Table of defect formation energy and maximum atomic spin moment for iron vacancies

The table lists the defect formation energy and maximum atomic spin moment of 7 iron vacancies, calculated with PBE in SIESTA 5.4.2.

| crystal | crystal structure | defect | defect formation energy (eV) | max. spin moment of an atom (μB) |
|---|---|---|---|---|
| Fe6NiPt | P4/mmm | Fe vacancy (next to 10 Fe and 4 Pt), cell of 31 atoms | 1.9 | 2.886 |
| BaFe2S4 | I4/m | Fe vacancy, cell of 27 atoms | 3.1 | 2.659 |
| LuVFeO4 | R3m | Fe vacancy, cell of 27 atoms | −0.3 | 3.769 |
| HfFe2 | cubic Laves | Fe vacancy, cell of 23 atoms | 3.2 | 1.957 |
| BaHfFe2Si2 | P4mm | Fe vacancy, cell of 23 atoms | 1.3 | 0.351 |
| Fe2As | P4/nmm | Fe vacancy (12-fold site), cell of 23 atoms | 0.4 | 2.602 |
| Sc2FeBiO6 | R3 | Fe vacancy, cell of 39 atoms | 5.1 | 3.774 |

At 3.774 μB, the maximum atomic spin moment of the Fe vacancy in Sc2FeBiO6 is the largest in the table. At 0.351 μB, that of the Fe vacancy in BaHfFe2Si2 is the smallest. The defect formation energy says little about the maximum atomic spin moment in this set of crystals.

Defect energies are for neutral defects, with atoms exchanged with the pure elements.